A table of calculated net spin moment per atom, degree of spin polarisation near the Fermi level and formation energy for crystals of space group F-43m

Using the unnamed code and r2SCAN, we determined the net spin moment per atom, degree of spin polarisation near the Fermi level and formation energy of 10 crystals of space group F-43m. The table summarizes these results.

```
crystal,net moment per atom (μB),degree of spin polarisation (%),formation energy (eV/atom)
GaFe2Pt,1.375,33.80,-0.3153
FeCoPd2,1.418,73.75,0.0161
MnCoRhGe,1.263,71.83,-0.4330
Fe2CoGe,1.480,40.78,-0.1011
MnCoOsSi,1.002,92.92,-0.3664
Fe2PtSi,1.389,10.12,-0.3143
FeCoPt2,1.449,58.69,-0.0804
Fe2RuSn,1.421,38.28,0.0301
Fe2CoSi,1.305,7.31,-0.3228
Fe2PtPb,1.486,22.43,0.1891
```

A higher formation energy was, as a rule, accompanied by a larger net spin moment per atom. The comparison of FeCoPd2 with Fe2CoGe ran counter to this: a formation energy of 0.0161 eV/atom against −0.1011 eV/atom came with a net spin moment per atom of 1.418 μB against 1.480 μB, so the net spin moment per atom of FeCoPd2 was smaller. A mean formation energy of −0.3345 eV/atom was found for the 3 crystals that contain silicon, and one of −0.0992 eV/atom for the rest.